Crystals that contain arsenic, calculated density, volume per atom and band gap

We ran r2SCAN+rVV10 calculations in VASP for 11 crystals that contain arsenic. The table shows the resulting density, volume per atom and band gap.

| crystal | density (g/cm³) | volume per atom (Å³) | band gap (eV) |
|---|---|---|---|
| Al4AsP3 (Amm2) | 2.73 | 20.945 | 1.61 |
| Ca3SbAs (Pm-3m) | 3.23 | 32.558 | 0.96 |
| Al3As2P (I-4m2) | 3.31 | 21.916 | 1.74 |
| Al2GaAs3 (Imm2) | 4.25 | 22.677 | 1.71 |
| AlBSbAs (Pmm2) | 4.70 | 20.700 | 0.00 |
| Ga2SbAs (Pmn2_1) | 5.49 | 25.429 | 0.38 |
| GaIn3As4 (Pmm2) | 5.55 | 26.688 | 0.21 |
| In2B2AsN3 (Pmm2) | 5.76 | 13.257 | 0.00 |
| AlInAs2 (P4/mmm) | 5.86 | 20.647 | 0.00 |
| NiAs (NiAs type) | 7.94 | 13.966 | 0.00 |
| TaAs (I4_1md) | 12.28 | 17.304 | 0.00 |

The 5 crystals that contain aluminium have a mean band gap of 1.01 eV. The others average 0.26 eV. Crystals with a higher density mostly have a smaller band gap. An example against the trend: Al3As2P has a density of 3.31 g/cm³, Al4AsP3 one of 2.73 g/cm³. The band gap of Al3As2P is 1.74 eV, which is larger than 1.61 eV for Al4AsP3.